## Crystals of space group Pmm2: calculated mean nearest-neighbour distance and minimum optical phonon frequency

Using SIESTA 5.4.2, I obtained the mean nearest-neighbour distance and minimum optical phonon frequency of 10 crystals of space group Pmm2 at the LDA level. These calculated values are listed in the table.

```
crystal	mean nearest-neighbour distance (Å)	min. optical phonon at Γ (cm⁻¹)
TiMoN2	2.12	264
Ti2IBrN2	2.21	63
AlGaBiP	2.48	56
TaNbP2	2.50	122
NiW	2.52	39
AlInSbAs	2.57	57
MgCdTeSe	2.65	43
MgHgTeSe	2.65	25
CaMgAsI	2.70	22
WMo3Te8	2.72	30
```

In this set, the minimum optical phonon frequency is highest for TiMoN2 and lowest for CaMgAsI, at 264 cm⁻¹ and 22 cm⁻¹ respectively. Crystals with a higher minimum optical phonon frequency tend to have a smaller mean nearest-neighbour distance, although the trend is not strict. I find a departure from this tendency in TaNbP2 and Ti2IBrN2. The minimum optical phonon frequency is 122 cm⁻¹ for TaNbP2 and 63 cm⁻¹ for Ti2IBrN2, so it is higher for TaNbP2, yet the mean nearest-neighbour distance of TaNbP2, 2.50 Å, is larger than the 2.21 Å of Ti2IBrN2.